The density of states near the Fermi level and work function given here for 11 films that contain boron are calculated values (LDA, Quantum ESPRESSO 7.5). The structures used in these calculations had previously been relaxed with PBEsol.

```
crystal	crystal structure	film	DOS within 0.2 eV of the Fermi level (states/eV per atom)	work function (eV)
CrB2(10-11)	P6/mmm	9.6 Å	0.48	5.377
Co3BP2(100)	–	8 Å, B at the surface	0.63	5.424
RuB2(100)	–	7 Å, Ru at the surface	0.30	5.218
Mn2Al3B10(11-20)	–	8 Å, Mn at the surface	0.35	5.772
NiB(001)	Cmcm	10.4 Å	0.28	5.539
Co2Ru3B10(100)	–	7 Å, Co at the surface	0.41	5.301
Zr5Be3Ga2B5(11-20)	–	8 Å, Ga at the surface	0.50	4.685
ScB2(10-11)	P6/mmm	10.7 Å	0.35	4.011
Mg2Al3B10(11-20)	–	8 Å, Mg at the surface	0.21	4.460
AlB2(11-20)	P6/mmm	10.5 Å	0.17	4.936
LaNiBN(001)	P4/nmm	22.1 Å	0.48	2.530
```

Co3BP2(100) has the highest density of states near the Fermi level of all entries, 0.63 states/eV per atom, while AlB2(11-20) has the lowest density of states near the Fermi level, 0.17 states/eV per atom. The data give no indication of a systematic dependence of the density of states near the Fermi level on the work function. Averaged over the 3 crystals that contain aluminium, the density of states near the Fermi level is 0.24 states/eV per atom, while the other crystals give a mean of 0.43 states/eV per atom.